Using VASP 6.6.1 at the PW91 level, we obtain the densities of states near the Fermi level for 10 crystals of two elements. The table below summarizes them. The crystal structures used here come from an earlier relaxation with PBE. We derive the mean atomic mass from the formula alone, not from the calculations.

```
crystal	mean atomic mass (u)	DOS within 0.2 eV of the Fermi level (states/eV per atom)
In4Ag (I4/mmm)	113.43	0.397
In4Cu (I4/mmm)	104.57	0.403
In4Au (I4/mmm)	131.25	0.412
In2Ag (I4/mcm)	112.50	0.417
VSi2 (P6_422)	35.70	0.587
InBi (CsCl type)	161.90	0.620
TaS (WC type)	106.50	0.623
MnSi2 (I4/mcm)	37.04	0.627
RhBi (NiAs type)	155.94	0.649
La3Ga (Cu3Au type)	121.61	1.366
```

La3Ga shows the highest density of states near the Fermi level in the table (1.366 states/eV per atom), while In4Ag shows the lowest (0.397 states/eV per atom). Knowing the mean atomic mass of a crystal in this table tells little about its density of states near the Fermi level. If we separate the 5 crystals that contain indium from the rest, their mean density of states near the Fermi level is 0.450 states/eV per atom, against 0.770 states/eV per atom for the remainder. In the series In4Cu 0.403 states/eV per atom, In4Ag 0.397 states/eV per atom, In4Au 0.412 states/eV per atom, one element descends its group, and the density of states near the Fermi level rises at some steps and falls at others.